The table below holds calculated values of band gap and mean nearest-neighbour distance for 6 sheets that contain bromine. All of them come from MS2 runs in GPAW 26.7.0.

| crystal | band gap (eV) | mean nearest-neighbour distance (Å) |
|---|---|---|
| Cr2I3Br3 | 2.081 | 2.597 |
| Cr2Br3Cl3 | 2.797 | 2.414 |
| Cr2IBr3Cl2 | 2.465 | 2.459 |
| InBiPBr | 0.000 | 2.816 |
| FeBr2 | 0.000 | 2.612 |
| Cr2I2Br3Cl | 2.273 | 2.509 |

The mean nearest-neighbour distance ranges from 2.414 Å for Cr2Br3Cl3 to 2.816 Å for InBiPBr. Crystals with a larger band gap mostly have a smaller mean nearest-neighbour distance.